SIESTA was used to calculate band gap and effective electron mass at the PBEsol level for 10 crystals that contain aluminium, and the table reports the values obtained. Atomic positions and cell parameters were taken from a preceding r2SCAN relaxation.

```
crystal	band gap (eV)	electron mass (mₑ)
HfAl2PbO6 (R32)	2.41	1.024
BaAl2SnO6 (R32)	0.34	0.191
La2ScAlSe6 (Fm-3m)	0.79	0.490
Sc3Al2InN6 (P1)	1.33	0.490
LaAl2BiO6 (P4/mmm)	2.89	0.402
Al8As5P3 (P2)	1.30	0.304
Al2GaIn3N6 (Cm)	0.98	0.145
LaScAl2O6 (I-42m)	3.02	1.268
Al6As5P (Pm)	1.27	0.302
Al2BN3 (P6_3mc)	4.30	0.495
```

Effective electron mass ranges from 0.145 mₑ for Al2GaIn3N6 to 1.268 mₑ for LaScAl2O6. Crystals with a larger band gap mostly have a larger effective electron mass as well. Al8As5P3 and La2ScAlSe6 deviate from this tendency. Al8As5P3 has the larger band gap of the two (1.30 eV against 0.79 eV), yet its effective electron mass is smaller than that of La2ScAlSe6 (0.304 mₑ against 0.490 mₑ).